### Table of volume per atom and formation energy for crystals that contain hafnium

For 19 crystals that contain hafnium I computed the volume per atom and formation energy using rVV10 as implemented in the unnamed plane-wave code. The values are collected below. I did not calculate the mean atomic mass. It comes from the chemical formula alone.

| crystal | mean atomic mass (u) | volume per atom (Å³) | formation energy (eV/atom) |
|---|---|---|---|
| HfNiPbO4 (I4mm) | 72.63 | 13.1 | −1.954 |
| Hf3SeS5 (R3) | 86.08 | 23.3 | −1.627 |
| Zr2Hf3Se7S3 (P3m1) | 91.13 | 24.9 | −1.412 |
| Hf3MoS8 (P-3m1) | 73.99 | 21.6 | −1.403 |
| HfCdCu2O4 (P4mm) | 60.25 | 12.8 | −1.312 |
| Zr2HfTe2Se2S2 (C2) | 93.13 | 27.6 | −1.257 |
| ZrHf2Te2Se2S2 (C2) | 102.83 | 27.5 | −1.243 |
| Hf3Te2Se2S2 (C2) | 112.53 | 27.4 | −1.230 |
| Hf3TaTeSe7 (P3m1) | 116.40 | 25.6 | −1.045 |
| ZrHfTe2Se2 (P2/m) | 113.81 | 28.9 | −1.036 |
| Hf4Te3Se3S2 (P3m1) | 116.48 | 27.0 | −1.005 |
| Hf3Te5Se (R3) | 139.16 | 30.6 | −0.840 |
| Hf3WTe4S4 (P3m1) | 113.16 | 25.0 | −0.737 |
| HfWSe4 (P3m1) | 113.04 | 23.7 | −0.679 |
| HfMoTe2Se2 (P2/m) | 114.60 | 25.9 | −0.567 |
| HfMoTe4 (Pm) | 130.81 | 29.0 | −0.407 |
| HfVPd3Te10 (Cm) | 121.65 | 27.3 | −0.324 |
| HfMo3Te8 (Pm) | 123.93 | 27.2 | −0.246 |
| HfSiSnC (P3m1) | 84.32 | 18.4 | 0.388 |

Crystals with a larger volume per atom mostly have a higher mean atomic mass as well, though not without exceptions. An exception I find is Zr2HfTe2Se2S2, whose volume per atom (27.6 Å³) is larger than that of Hf3TaTeSe7 (25.6 Å³) while its mean atomic mass (93.13 u) is lower than that of Hf3TaTeSe7 (116.40 u). ZrHf2Te2Se2S2 and HfMoTe2Se2 likewise break the pattern. Of the two, ZrHf2Te2Se2S2 has the larger volume per atom, 27.5 Å³ against 25.9 Å³ for HfMoTe2Se2. Even so, the mean atomic mass I obtained for ZrHf2Te2Se2S2, 102.83 u, is lower than the 114.60 u of HfMoTe2Se2.